The table lists 8 crystals of space group Pnma that contain silicon with their lattice parameter a, lattice parameter b and maximum zone-centre phonon frequency without LO shift. All values were calculated with PBE in the unnamed plane-wave code.

```
crystal  a (Å)  b (Å)  max. phonon at Γ, no LO shift (cm⁻¹)
IrSi     5.575   3.27                                   419
TiSi     6.535   3.65                                   449
HfSi     6.902   3.79                                   395
ZrSi     7.016   3.80                                   388
HfPdSi   6.601   3.89                                   349
HfPtSi   6.597   3.91                                   380
ZrPtSi   6.648   3.93                                   371
SrCaSi   8.095   4.94                                   232
```

TiSi has the highest maximum zone-centre phonon frequency without LO shift in the table, 449 cm⁻¹. SrCaSi has the lowest, 232 cm⁻¹. As a rule, the maximum zone-centre phonon frequency without LO shift is lower where the lattice parameter b is larger. The rule does not always hold. Among the departures from this tendency is TiSi. Its lattice parameter b of 3.65 Å exceeds the 3.27 Å of IrSi, whereas its maximum zone-centre phonon frequency without LO shift (449 cm⁻¹) is higher than the 419 cm⁻¹ found for IrSi. In the series TiSi 449 cm⁻¹, ZrSi 388 cm⁻¹, HfSi 395 cm⁻¹, one element moves down its group. The maximum zone-centre phonon frequency without LO shift does not change in one direction.